**Results for films that contain lithium: density of states near the Fermi level, surface energy and band gap**

Calculated density of states near the Fermi level, surface energy and band gap for 8 films that contain lithium are given in the table. The calculations used PBEsol as implemented in Quantum ESPRESSO 7.5.

```
crystal         crystal structure    film  DOS within 0.2 eV of the Fermi level (states/eV per atom)  surface energy (J/m²)  band gap (eV)
Li2MgTl(110)              Heusler   9.4 Å                                                      0.417                   0.66          0.000
LiNiSO(11-20)                 R3m   9.1 Å                                                      0.423                   0.85          0.000
LiSnSb(100)                Cmc2_1   4.3 Å                                                      0.456                   0.47          0.000
LiCd(111)                   Fd-3m  15.3 Å                                                      0.463                   1.20          0.000
Li3Cd(110)                  Fm-3m   7.0 Å                                                      0.582                   0.68          0.000
LiNiSeS(11-20)               P3m1   5.2 Å                                                      0.703                   0.71          0.000
LiCoAs(001)                P4/nmm  12.1 Å                                                      0.789                   0.44          0.000
LiFe6Ge4(0001)               R-3m  12.8 Å                                                      0.800                   1.75          0.000
```

At the upper end of the surface energy values is LiFe6Ge4(0001) with 1.75 J/m². At the lower end is LiCoAs(001) with 0.44 J/m². Comparing the surface energy with the density of states near the Fermi level across the table, no consistent relation emerges.